### Table: net spin moment per atom, volume per atom and formation energy for crystals of three elements

In this table you will find 13 crystals of three elements. I computed their net spin moment per atom, volume per atom and formation energy with PBEsol, running VASP 6.6.1.

| crystal | structure | net moment per atom (μB) | volume per atom (Å³) | formation energy (eV/atom) |
|---|---|---|---|---|
| MnFeCo2 | P4/mmm | 2.21 | 11.110 | -0.01 |
| EuCo3Ag2 | P6/mmm | 1.83 | 16.061 | 0.22 |
| FeCoO2 | P-3m1 | 1.70 | 9.299 | -0.74 |
| GdYSi4 | I-4m2 | 1.13 | 18.767 | -0.65 |
| Co5Ni4Pd | P3m1 | 1.13 | 10.898 | 0.05 |
| MnCuO2 | C2/m | 1.00 | 11.318 | -1.22 |
| MgMnF4 | Cmmm | 0.83 | 11.962 | -2.91 |
| CoNiPd2 | P3m1 | 0.79 | 12.718 | 0.07 |
| BiFeO3 | cubic perovskite | 0.54 | 10.974 | -1.18 |
| LaGdC12 | Fm-3m | 0.49 | 9.129 | 1.88 |
| TaMn2B6 | P6/mmm | 0.36 | 7.908 | -0.47 |
| NiSb2O6 | P-31m | 0.22 | 11.316 | -1.26 |
| Mn2NCl | Cm | 0.00 | 13.427 | -0.42 |

The volume per atom ranges from 7.908 Å³ for TaMn2B6 up to 18.767 Å³ for GdYSi4. I can make out no clear relation between net spin moment per atom and volume per atom in this table.